# Calculated values of band gaps for crystals of space group Cm that contain nitrogen

We calculated the band gaps of 16 crystals of space group Cm that contain nitrogen with PBE, using GPAW 26.7.0, and collect the results in the table below. Prior to these calculations, the crystal structures were relaxed with PBEsol. The mean atomic mass is determined by the composition and is therefore not an outcome of the calculations.

| crystal | band gap (eV) | mean atomic mass (u) |
|---|---|---|
| Al2GaN3 | 3.4 | 27.6 |
| AlGa3B2N6 | 2.9 | 28.5 |
| LuY3Si6N8O6 | 2.8 | 34.1 |
| YAl2GaN4 | 2.2 | 33.6 |
| YSc2Ga3N6 | 1.5 | 39.3 |
| YSc2In3N6 | 1.4 | 50.6 |
| Al3B3AsN5 | 1.1 | 21.5 |
| YSc2Al3N6 | 1.0 | 28.7 |
| ScGa2In3N6 | 0.9 | 51.1 |
| Ga2InN3 | 0.8 | 49.4 |
| Ga2AsN | 0.5 | 57.1 |
| Zr3Ti3N4 | 0.0 | 47.3 |
| GaIn2As2N | 0.0 | 77.2 |
| ZrPt2GeN4 | 0.0 | 76.3 |
| In2AsN | 0.0 | 79.6 |
| Ga4AsN3 | 0.0 | 49.5 |

A larger band gap is, for most of the crystals, accompanied by a lower mean atomic mass. Comparing LuY3Si6N8O6 and Al3B3AsN5 shows a deviation from this behaviour, since LuY3Si6N8O6 combines a larger band gap (2.8 eV against 1.1 eV) with a mean atomic mass that is higher (34.1 u against 21.5 u). Separating the 5 crystals that contain aluminium from the rest gives mean values of the band gap of 2.1 eV and 0.7 eV, respectively. The steps down the group in the series YSc2Al3N6 1.0 eV, YSc2Ga3N6 1.5 eV, YSc2In3N6 1.4 eV do not produce a uniform change in the band gap.

With PBE, calculated band gaps usually fall below the measured ones.